### Values of surface energy and mean nearest-neighbour distance for films with (110) faces

Here we look at 18 films with (110) faces. For each one the table gives surface energy and mean nearest-neighbour distance, calculated with MACE-MPA-0 using MACE.

```
crystal	crystal structure	film	surface energy (J/m²)	mean nearest-neighbour distance (Å)
CdTe(110)	rock salt	10.7 Å	0.3	2.97
ScAg(110)	CsCl type	12.0 Å	1.1	2.92
Li3In(110)	Fm-3m	4.7 Å	0.5	2.88
Ta(110)	bcc	9.4 Å	2.2	2.81
Li3Au(110)	Fm-3m	13.2 Å	0.5	2.69
Al2Cu(110)	Immm	11.3 Å	0.6	2.64
FeNiPt2(110)	P4/mmm	7.7 Å	2.0	2.61
TiVGe4(110)	F222	4.2 Å	1.0	2.60
HfPtSi(110)	Pnma	6.7 Å	2.0	2.51
CdS(110)	zinc blende	4.2 Å	0.3	2.49
Cr(110)	bcc	6.0 Å	3.1	2.47
CoNiPd(110)	I4mm	5.5 Å	1.8	2.46
CoCu2(110)	fluorite	7.8 Å	0.9	2.43
LaLuN2(110)	P4/mmm	12.4 Å	0.5	2.38
Ga2Ni3Sb2(110)	C2/m	3.6 Å	0.7	2.38
Rb2KCrF6(110)	Fm-3m	6.3 Å	0.4	2.19
HfTiN2(110)	P4/mmm	4.3 Å	1.4	2.13
NbC(110)	zinc blende	6.8 Å	1.8	2.03
```

The surface energy and the mean nearest-neighbour distance show no clear relation in this table.